### Computed band gap, formation energy and effective electron mass of selected crystals of space group R-3m

Values of band gap, formation energy and effective electron mass were computed with r2SCAN in the unnamed code for 10 crystals of space group R-3m. They are listed below. Unlike the other columns, the mean atomic mass is not calculated but taken from the formula.

```
crystal      band gap (eV)  formation energy (eV/atom)  electron mass (mₑ)  mean atomic mass (u)
Mg6Sb3As             0.573                      −0.441               0.263                    59
LiBiO2               1.522                      −1.352               0.406                    62
KBiO2                1.184                      −1.367               0.367                    70
HgCN2                1.011                       0.463               0.490                    60
NaBiO2               1.299                      −1.359               0.364                    66
Sc4GaN5              0.744                      −1.776               0.345                    32
RbBiO2               1.085                      −1.323               0.355                    82
La4Zr3HfO14          4.585                      −3.816               1.099                    56
Y4InN5               1.106                      −1.569               0.355                    54
K4BrCl3              5.231                      −2.195               0.432                    43
```

La4Zr3HfO14 has the largest effective electron mass (1.099 mₑ) and Mg6Sb3As the smallest (0.263 mₑ). There is a tendency for the band gap to be larger in crystals whose effective electron mass is larger. The trend is broken by HgCN2 and NaBiO2. With 0.490 mₑ, HgCN2 has a larger effective electron mass than NaBiO2 with 0.364 mₑ, but the band gap of HgCN2 (1.011 eV) is smaller than that of NaBiO2 (1.299 eV). The effective electron mass does not change monotonically along LiBiO2 0.406 mₑ, NaBiO2 0.364 mₑ, KBiO2 0.367 mₑ, RbBiO2 0.355 mₑ, although only one element is replaced by the members of its group.